**Computed values of mean nearest-neighbour distance and density for crystals that contain nitrogen**

Calculations with PBE+D3(BJ), run in VASP, provide the mean nearest-neighbour distance and density of the 11 crystals that contain nitrogen listed below. Mean atomic masses are fixed by the chemical formula and therefore require no calculation.

```
crystal     structure  mean atomic mass (u)  mean nearest-neighbour distance (Å)  density (g/cm³)
Sc3Al2B3N8       Pmm2                    21                                1.677            2.860
B6SbN7           Fmm2                    20                                1.489            3.358
AlB3As2N6        P3m1                    24                                1.717            3.735
Al2B2AsN3         R3m                    24                                1.744            3.934
ZrSnN2Cl2        Pmm2                    51                                2.279            4.360
LiZr4N4Cl4       R-3m                    44                                2.298            4.412
MgGeN2          P-6m2                    31                                2.027            4.677
Ga2B3SbN4         R3m                    35                                1.738            5.734
InN             P-6m2                    64                                2.098            6.756
GaN         rock salt                    42                                2.120            7.301
SiGePb2N4        P3m1                    71                                1.933            7.536
```

A larger mean nearest-neighbour distance is usually accompanied by a higher mean atomic mass in this table. Not every crystal fits. LiZr4N4Cl4 has a larger mean nearest-neighbour distance than SiGePb2N4 (2.298 Å against 1.933 Å), but a lower mean atomic mass (44 u against 71 u). A similar mean nearest-neighbour distance does not imply a similar mean atomic mass: InN and GaN have mean nearest-neighbour distances of 2.098 Å and 2.120 Å but mean atomic masses of 64 u and 42 u. Calculations of this kind do not show whether all of these crystals can be made, and some of them exist only on paper.